**Calculated maximum gap near the Fermi level and change in volume per atom of lead-doped crystals**

The following table gives the maximum gap near the Fermi level and change in volume per atom of 10 lead-doped crystals, as calculated in the unnamed plane-wave code with PBEsol.

| crystal | crystal structure | defect | max. gap near the Fermi level (eV) | change in volume (%) |
|---|---|---|---|---|
| LiNbO3 | R3c | Pb-doped, cell of 40 atoms | 2.509 | 1.8 |
| Li2NbBiO6 | R3 | Pb-doped, cell of 70 atoms | 0.621 | 2.3 |
| AlGa2SbP2 | Imm2 | Pb-doped, −2.25% biaxial strain in the (001) plane, cell of 30 atoms | 0.238 | 1.8 |
| CdP2 | Pna2_1 | Pb-doped, cell of 24 atoms | 0.502 | 3.7 |
| LaGaO3 | R-3c | Pb-doped, cell of 40 atoms | 2.019 | 4.5 |
| AlGa2P3 | P3m1 | Pb-doped, cell of 36 atoms | 0.855 | 2.4 |
| MgGaInO4 | R3m | Pb-doped, cell of 28 atoms | 1.137 | 2.3 |
| MgO2 | Pa-3 | Pb-doped, cell of 48 atoms | 2.551 | 4.0 |
| BaIn2O4 | P2_1/m | Pb-doped, cell of 28 atoms | 1.248 | 2.1 |
| AgMo2BiO8 | I-4 | Pb-doped, cell of 48 atoms | 1.959 | 1.7 |

There is no clear connection between the maximum gap near the Fermi level and the change in volume per atom of these crystals. At the upper end of the change in volume per atom values is Pb-doped LaGaO3, with 4.5 %. At the lower end is Pb-doped AgMo2BiO8, with 1.7 %. The maximum gap near the Fermi level of Pb-doped LiNbO3 (2.509 eV) is close to that of Pb-doped MgO2 (2.551 eV), but the change in volume per atom is clearly different, at 1.8 % against 4.0 %.